**Calculated mean nearest-neighbour distance and surface energy of films with (110) faces**

The following table gathers calculated mean nearest-neighbour distance and surface energy for 14 films with (110) faces. The calculations were performed in VASP at the PBEsol level.

```
crystal        crystal structure    film  mean nearest-neighbour distance (Å)  surface energy (J/m²)
RbK2Cl3(110)              I4/mmm   9.5 Å                                3.123                    0.1
CsCl(110)              CsCl type   5.8 Å                                3.427                    0.2
SnPb4Se5(110)             I4/mmm   6.1 Å                                2.797                    0.2
SrMgSe2(110)              P4/mmm   8.9 Å                                2.794                    0.3
AgCl(110)              rock salt  15.4 Å                                2.660                    0.4
EuZn3(110)                 Fm-3m   7.0 Å                                2.763                    0.9
ScAlN2(110)               P4/mmm   8.6 Å                                2.065                    1.1
ZrAlMoN3(110)               I4mm   4.3 Å                                2.038                    1.4
TiRuTe(110)         half-Heusler   8.6 Å                                2.496                    1.5
Mn2AlCu(110)                Pmmm   8.6 Å                                2.550                    1.9
VRuSi(110)          half-Heusler   8.0 Å                                2.380                    2.1
TiNi2W(110)               P4/mmm   3.7 Å                                2.400                    2.4
BeCo(110)              CsCl type  10.9 Å                                2.205                    3.1
W(110)                       bcc   9.0 Å                                2.672                    3.6
```

- The mean nearest-neighbour distance ranges from 2.038 Å for ZrAlMoN3(110) to 3.427 Å for CsCl(110).
- The mean nearest-neighbour distance and the surface energy broadly move in opposite directions: where the one is larger, the other is usually lower.
- The tendency does not hold for W(110) and ScAlN2(110). Although the mean nearest-neighbour distance of W(110) is larger (2.672 Å as against 2.065 Å), its surface energy of 3.6 J/m² is higher than the 1.1 J/m² of ScAlN2(110).
- The tendency is also broken by TiNi2W(110) and ZrAlMoN3(110). Of the two, TiNi2W(110) has the larger mean nearest-neighbour distance, 2.400 Å as against 2.038 Å, while its surface energy (2.4 J/m²) is nonetheless higher than that of ZrAlMoN3(110) (1.4 J/m²).
- With mean nearest-neighbour distances of 2.660 Å and 2.672 Å, AgCl(110) and W(110) are hardly distinguishable in this respect, yet the surface energy is 0.4 J/m² for the one and 3.6 J/m² for the other.